**Calculated degree of spin polarisation near the Fermi level and maximum atomic spin moment for crystals that contain gallium**

Here you will find 6 crystals that contain gallium, each with its degree of spin polarisation near the Fermi level and maximum atomic spin moment as calculated in GPAW at the SCAN level. The structures used here come from an earlier relaxation with PBE.

```json
[
  {"crystal": "V6GaPb (Pm-3)", "degree of spin polarisation (%)": 43.53, "max. spin moment of an atom (μB)": 0.31},
  {"crystal": "TiGa2Ag (Heusler)", "degree of spin polarisation (%)": 35.33, "max. spin moment of an atom (μB)": 0.96},
  {"crystal": "Mn3GaFe3Bi (P-6m2)", "degree of spin polarisation (%)": 29.65, "max. spin moment of an atom (μB)": 2.53},
  {"crystal": "Mn2GaAg4Si (R-3m)", "degree of spin polarisation (%)": 14.58, "max. spin moment of an atom (μB)": 4.07},
  {"crystal": "Mn2GaAg4Sn (R-3m)", "degree of spin polarisation (%)": 18.72, "max. spin moment of an atom (μB)": 4.12},
  {"crystal": "Mn2GaAg4Pb (R-3m)", "degree of spin polarisation (%)": 17.73, "max. spin moment of an atom (μB)": 4.17}
]
```

Mn2GaAg4Pb has the largest maximum atomic spin moment in the table, at 4.17 μB, and V6GaPb the smallest, at 0.31 μB. In general, where the maximum atomic spin moment is larger, the degree of spin polarisation near the Fermi level is lower, with some exceptions. Mn2GaAg4Sn and Mn2GaAg4Si go against this: Mn2GaAg4Sn has a maximum atomic spin moment of 4.12 μB and Mn2GaAg4Si one of 4.07 μB, but the degree of spin polarisation near the Fermi level is 18.72 % for Mn2GaAg4Sn and 14.58 % for Mn2GaAg4Si, so that of Mn2GaAg4Sn is higher.